Table of effective hole mass and formation energy for crystals of space group P4/mmm

For 6 crystals of space group P4/mmm, the table lists effective hole mass and formation energy as calculated at the LDA level in CP2K 2026.2.

| crystal | hole mass (mₑ) | formation energy (eV/atom) |
|---|---|---|
| ZrTiGe2O6 | 1.5 | −2.2689 |
| Cs2CdCl2F2 | 1.0 | −2.2431 |
| Na2CdCl2F2 | 0.9 | −1.9895 |
| KAgBr2 | 0.6 | −1.1976 |
| TiSn3O6 | 0.4 | −1.9279 |
| YAlN2 | 0.2 | −1.4373 |

I find the largest value of formation energy for KAgBr2, −1.1976 eV/atom, and the smallest for ZrTiGe2O6, −2.2689 eV/atom. On the whole, the effective hole mass falls as the formation energy rises, though not for every pair. KAgBr2 goes against this. Its formation energy is higher than that of TiSn3O6 (−1.1976 eV/atom against −1.9279 eV/atom), yet its effective hole mass is larger (0.6 mₑ against 0.4 mₑ).